The maximum zone-centre phonon frequency without LO shift and longitudinal speed of sound given below for 9 crystals of three elements were obtained from PET-MAD-S 1.6 calculations performed with UPET 0.3.1.

| crystal | structure | max. phonon at Γ, no LO shift (cm⁻¹) | longitudinal speed of sound (km/s) |
|---|---|---|---|
| NbVN2 | Pmm2 | 642.51 | 8.847 |
| MgHf3N4 | Pm-3m | 519.62 | 6.483 |
| Ru4Si3Ge | R3 | 399.64 | 5.377 |
| ZrSi3Ge4 | Cm | 401.48 | 5.306 |
| AlWS4 | C2/m | 446.79 | 4.826 |
| LaPd3Se4 | Pm-3n | 241.85 | 4.305 |
| Sn3Se2S | Immm | 162.45 | 3.566 |
| GeSn4Te5 | R-3m | 142.97 | 3.323 |
| HgSnBi2 | R3m | 160.07 | 2.478 |

As a rule, though not in every case, the longitudinal speed of sound is higher for crystals whose maximum zone-centre phonon frequency without LO shift is higher. A comparison of AlWS4 and Ru4Si3Ge runs against this tendency. AlWS4 has the higher maximum zone-centre phonon frequency without LO shift of the two (446.79 cm⁻¹ against 399.64 cm⁻¹), while its longitudinal speed of sound (4.826 km/s) is lower than that of Ru4Si3Ge (5.377 km/s).